## Surface energy and net spin moment per atom of films that contain manganese

Using GPAW with PBEsol, I calculated the surface energy and net spin moment per atom of 10 films that contain manganese, as listed below.

```
crystal,crystal structure,film,surface energy (J/m²),net moment per atom (μB)
MnPd(110),CsCl type,17.4 Å,1.6,2.21
CaMn2P2(11-20),P-3m1,5.6 Å,1.4,0.86
CaMnSn(100),P4/nmm,6.7 Å,1.0,1.17
Mn3FeTe4(10-10),P-3m1,7.1 Å,0.7,1.58
MnTe(110),rock salt,3.9 Å,0.5,2.35
Mn2SeS(11-20),P3m1,8.0 Å,0.5,2.47
MnZnTe2(11-20),R3m,6.5 Å,0.4,1.25
MnHgTe2(11-20),R3m,6.8 Å,0.3,1.24
MnHgTeSe(11-20),P3m1,6.6 Å,0.3,1.25
Na2MnCl4(010),Pbam,17.6 Å,0.3,0.71
```

There was no clear trend between the net spin moment per atom and the surface energy in this set. I split the table into the 5 crystals that contain tellurium and the remainder. The mean surface energy was 0.4 J/m² for the first group and 1.0 J/m² for the second.